### Computed formation energy and net spin moment per atom outside the frozen 4f shells across crystals that contain iron

Below are 13 crystals that contain iron with their formation energy and net spin moment per atom outside the frozen 4f shells, as calculated using VASP 6.6.1 with PBE.

| crystal | structure | formation energy (eV/atom) | net moment per atom, without frozen 4f (μB) |
|---|---|---|---|
| HoFeIr2C2 | P-62m | 0.18 | 0.4 |
| ErFe3BC2 | P6_3/mmc | 0.00 | 0.4 |
| Sm2Fe15Co2 | Cm | -0.01 | 2.0 |
| TmCr2Fe10 | Immm | -0.01 | 1.3 |
| TbTiFe11 | Imm2 | -0.07 | 1.6 |
| Dy2Fe17C3 | R-3m | -0.09 | 1.6 |
| Tm2Ga9Fe2Co | Cmcm | -0.39 | 0.0 |
| Pr3Al4Ga4Fe3 | Immm | -0.40 | 0.0 |
| Dy2Ga2Fe3Ge3 | Ibam | -0.44 | 0.1 |
| Sm2Fe3Ge5 | Ibam | -0.47 | 0.3 |
| Sm3Fe4Si4 | Immm | -0.48 | 0.0 |
| Pr7InFe4Ge12 | P4/m | -0.58 | 0.2 |
| RbErFeSe3 | Cmcm | -1.44 | 0.0 |

At the top of the formation energy range sits HoFeIr2C2 with 0.18 eV/atom. At the bottom is RbErFeSe3 with -1.44 eV/atom. By and large, net spin moment per atom outside the frozen 4f shells increases along with formation energy across these crystals. Against the tendency, Tm2Ga9Fe2Co shows a higher formation energy than Pr7InFe4Ge12 (-0.39 eV/atom vs. -0.58 eV/atom), while its net spin moment per atom outside the frozen 4f shells is smaller (0.0 μB vs. 0.2 μB). The 3 crystals that contain carbon have a mean formation energy of 0.03 eV/atom. The others average -0.43 eV/atom.

Whether every crystal listed here can actually be made is not something these calculations establish. Some of them exist only on paper.